Crystals of space group C2/c compared by volumes per atom

The rows hold 12 crystals of space group C2/c. Their volumes per atom are calculated values, obtained with PBE in VASP 6.6.1. Unlike the other values, mean atomic mass is taken directly from the formula.

```
crystal   mean atomic mass (u)  volume per atom (Å³)
LiF                       13.0                   8.2
ZrO2                      41.1                  11.5
Cu                        63.5                  12.3
SbO2                      51.3                  13.4
Re                       186.2                  16.0
Pd                       106.4                  16.0
Nb2PtSe5                  97.0                  25.0
CsCuS2                    65.1                  27.6
Sn                       118.7                  28.8
TiTl2Te3                 139.9                  31.7
Br                        79.9                  40.5
I                        126.9                  51.3
```

I has the largest volume per atom in the table, 51.3 Å³. LiF has the smallest volume per atom, 8.2 Å³. Where the mean atomic mass is higher, the volume per atom is mostly larger too. Re breaks the tendency. With 186.2 u, its mean atomic mass is higher than the 79.9 u of Br. Its volume per atom of 16.0 Å³ is smaller than the 40.5 Å³ of Br.